The following table contains calculated values of the density, formation energy and mean nearest-neighbour distance for 12 crystals of space group Pmn2_1 that contain sulfur. The calculations were carried out in VASP with PBE+D3(BJ).

| crystal | density (g/cm³) | formation energy (eV/atom) | mean nearest-neighbour distance (Å) |
|---|---|---|---|
| CuSbS2 | 5.1 | -0.255 | 2.40 |
| ReMoSeS3 | 7.2 | -0.626 | 2.41 |
| SbAsS3 | 4.4 | -0.277 | 2.41 |
| VMoTeS3 | 5.5 | -0.796 | 2.41 |
| Mo2SeS3 | 5.7 | -0.924 | 2.42 |
| W2SeS3 | 8.3 | -0.845 | 2.43 |
| Mo2TeS3 | 6.1 | -0.807 | 2.45 |
| WMoTeS3 | 7.3 | -0.753 | 2.45 |
| As2SeSI2 | 5.2 | -0.337 | 2.57 |
| Sb4Se3S3 | 5.4 | -0.319 | 2.60 |
| In4Se3S | 5.3 | -0.500 | 2.61 |
| BiSbS2I2 | 6.1 | -0.591 | 2.77 |

The mean nearest-neighbour distance ranges from 2.40 Å for CuSbS2 to 2.77 Å for BiSbS2I2. Within this table, the mean nearest-neighbour distance gives no clear indication of the density. The mean nearest-neighbour distance is nearly the same for Mo2SeS3 and W2SeS3, at 2.42 Å and 2.43 Å. Their density, however, is 5.7 g/cm³ and 8.3 g/cm³.